### Computed formation energy and density across crystals of three elements

The table below lists the formation energy and density of 16 crystals of three elements. I calculate all values with r2SCAN+rVV10 in VASP 6.6.1.

<table>
<tr><th>crystal</th><th>structure</th><th>formation energy (eV/atom)</th><th>density (g/cm³)</th></tr>
<tr><td>Ga2TeSe2</td><td>R3m</td><td>-0.3967</td><td>6.0</td></tr>
<tr><td>TiAl2Mo</td><td>P4/mmm</td><td>-0.2548</td><td>5.3</td></tr>
<tr><td>In2Ge2O5</td><td>P-3m1</td><td>-1.2054</td><td>6.3</td></tr>
<tr><td>LiTiO3</td><td>P4mm</td><td>-2.4732</td><td>3.0</td></tr>
<tr><td>InCu7O4</td><td>P2/m</td><td>-0.5141</td><td>6.2</td></tr>
<tr><td>Hf3NbO8</td><td>P-4m2</td><td>-3.5856</td><td>9.7</td></tr>
<tr><td>ZnBeS2</td><td>P3m1</td><td>-1.0948</td><td>3.4</td></tr>
<tr><td>InBP2</td><td>P-3m1</td><td>0.2987</td><td>4.6</td></tr>
<tr><td>Pb3TeSe2</td><td>C2/c</td><td>-0.6009</td><td>8.2</td></tr>
<tr><td>IrTeO</td><td>P3m1</td><td>-0.0607</td><td>11.0</td></tr>
<tr><td>LiAlTe2</td><td>P3m1</td><td>-0.6984</td><td>4.6</td></tr>
<tr><td>AlB2N3</td><td>P-3m1</td><td>-0.6781</td><td>2.3</td></tr>
<tr><td>WTeS</td><td>P-6m2</td><td>-0.4314</td><td>8.8</td></tr>
<tr><td>BiSbTe3</td><td>R3m</td><td>-0.2002</td><td>7.0</td></tr>
<tr><td>ZrMoN2</td><td>P-3m1</td><td>-1.0578</td><td>8.1</td></tr>
<tr><td>LiYTe2</td><td>R-3m</td><td>-1.5420</td><td>5.1</td></tr>
</table>

Of all the crystals here, InBP2 comes out with the highest formation energy (0.2987 eV/atom), while Hf3NbO8 has the lowest (-3.5856 eV/atom). The density tells you little about the formation energy here. The two show no clear link in this table.